**Distance to the site's neighbours and change in volume per atom of point defects in crystals that contain silver: calculated values**

In the table that follows, 11 point defects in crystals that contain silver are listed together with their distance to the site's neighbours and change in volume per atom. These values were not measured but calculated, with r2SCAN in VASP 6.6.1.

```
crystal     crystal structure                                            defect  mean distance to neighbours (Å)  change in volume (%)
Ag                        fcc                                          6.25% Pd                            2.878                  −1.0
Al3Cu3Ag                  R3m                                          16.7% Sn                            3.139                   6.8
CuAg                   P4/nmm                                            25% Cd                            2.785                   7.8
AgGaS2                  I-42d                                          12.5% Zn                            2.402                   0.2
Cu4Ag3Pt                 Pmm2                                          12.5% Pd                            2.718                   1.8
ZnAg3                P6_3/mmc                                            25% Cu                            2.836                  −0.9
Ag2O                     Cmme  12.5% N, +1.6% biaxial strain in the (110) plane                            2.000                  −1.0
AgAuPd4Sn4                 Pm                                          12.5% Sb                            2.920                   0.5
In2Ag3Sn               P4/mmm                                          8.33% Li                            3.060                  −0.5
BaAgBi               P6_3/mmc                        Sr-doped, cell of 24 atoms                            3.656                  −1.2
GaAgO2                   R-3m                                            25% Hg                            2.243                   2.6
```

- The distance to the site's neighbours ranged from 2.000 Å for Ag2O with 12.5% N to 3.656 Å for Sr-doped BaAgBi.
- The values of the change in volume per atom were scattered without a clear pattern when set against the distance to the site's neighbours.
- Although CuAg with 25% Cd and ZnAg3 with 25% Cu hardly differed in distance to the site's neighbours (2.785 Å against 2.836 Å), they differed clearly in change in volume per atom, which was 7.8 % for CuAg with 25% Cd and −0.9 % for ZnAg3 with 25% Cu.